## Table of work function and net spin moment per atom: films with (0001) faces

The table gives work function and net spin moment per atom for 6 films with (0001) faces, calculated with WC in GPAW. Relaxation of the structures was done first, with PBE.

```
crystal       crystal structure                     film  work function (eV)  net moment per atom (μB)
Fe2O3(0001)                R-3c                    8.9 Å                 3.4                      1.12
Co(0001)                      –  14 Å, Co at the surface                 4.0                      1.66
Ni(0001)                    hcp                   16.3 Å                 5.2                      0.64
Co5Pd2(0001)                  –  14 Å, Pd at the surface                 5.3                      1.22
Co5Rh2(0001)                  –  14 Å, Rh at the surface                 5.4                      1.31
Co5Ir2(0001)                  –  14 Å, Ir at the surface                 5.7                      1.22
```

Of the crystals listed, Co5Ir2(0001) has the largest work function (5.7 eV). The smallest belongs to Fe2O3(0001) (3.4 eV). In this set, the net spin moment per atom does not follow the work function in any clear way.